The table below lists the density of states near the Fermi level and work function of 10 films with (100) faces, all calculated with PBE in Quantum ESPRESSO 7.5. We take the structures as relaxed with PBEsol and do not relax them again.

<table>
<tr><th>crystal</th><th>crystal structure</th><th>film</th><th>DOS within 0.2 eV of the Fermi level (states/eV per atom)</th><th>work function (eV)</th></tr>
<tr><td>PdSi(100)</td><td>Pnma</td><td>13.9 Å</td><td>0.382</td><td>4.875</td></tr>
<tr><td>Sn4Pb(100)</td><td>I-4m2</td><td>7.0 Å</td><td>0.402</td><td>4.026</td></tr>
<tr><td>ZrSi(100)</td><td>Pnma</td><td>6.9 Å</td><td>0.554</td><td>2.721</td></tr>
<tr><td>TiIrSi2(100)</td><td>P2_1/m</td><td>9.2 Å</td><td>0.659</td><td>3.998</td></tr>
<tr><td>TiMoSi2(100)</td><td>Pmn2_1</td><td>7.9 Å</td><td>0.716</td><td>4.283</td></tr>
<tr><td>NiSi(100)</td><td>Pnma</td><td>5.1 Å</td><td>0.739</td><td>4.894</td></tr>
<tr><td>WMo(100)</td><td>Cmmm</td><td>11.0 Å</td><td>0.888</td><td>4.025</td></tr>
<tr><td>CrP(100)</td><td>–</td><td>8 Å, P at the surface</td><td>0.975</td><td>4.894</td></tr>
<tr><td>FeNi3Pt(100)</td><td>–</td><td>7 Å, Pt at the surface</td><td>1.102</td><td>5.130</td></tr>
<tr><td>RhRu5(100)</td><td>C2/m</td><td>19.6 Å</td><td>1.166</td><td>5.136</td></tr>
</table>

Crystals with a larger work function mostly have a higher density of states near the Fermi level as well. With a work function of 4.875 eV, PdSi(100) outranks TiIrSi2(100) at 3.998 eV. Its density of states near the Fermi level, however, comes out lower: 0.382 states/eV per atom for PdSi(100) against 0.659 states/eV per atom for TiIrSi2(100). Another exception involves TiMoSi2(100) and WMo(100). The work function of TiMoSi2(100) is larger, at 4.283 eV compared with 4.025 eV, but its density of states near the Fermi level is lower: 0.716 states/eV per atom versus 0.888 states/eV per atom.